The table below lists the formation energy, lattice parameter a and density of states near the Fermi level of 7 crystals of space group P4/nmm that contain germanium, calculated with r2SCAN in VASP 6.6.1.

```
crystal   formation energy (eV/atom)  a (Å)  DOS within 0.2 eV of the Fermi level (states/eV per atom)
VPdGe                        −0.2792   3.67                                                       0.90
PdMoGe                       −0.0791   3.78                                                       0.61
NbPdGe                       −0.2799   3.84                                                       0.66
TaPdGe                       −0.1992   3.87                                                       0.62
Be2CdGe2                      0.2969   3.91                                                       0.21
CaBe2Ge2                     −0.3064   4.01                                                       0.12
LaAlGe                       −0.5476   4.30                                                       0.59
```

- Of all entries, VPdGe shows the highest density of states near the Fermi level, 0.90 states/eV per atom, and CaBe2Ge2 the lowest, 0.12 states/eV per atom.
- Crystals with a larger lattice parameter a tend to have a lower density of states near the Fermi level.
- Not all crystals follow this pattern. The lattice parameter a is larger for NbPdGe (3.84 Å) than for PdMoGe (3.78 Å), whereas the density of states near the Fermi level of NbPdGe (0.66 states/eV per atom) is higher than that of PdMoGe (0.61 states/eV per atom).
- Those 4 crystals that contain palladium show a mean density of states near the Fermi level of 0.70 states/eV per atom, whereas the others show 0.31 states/eV per atom.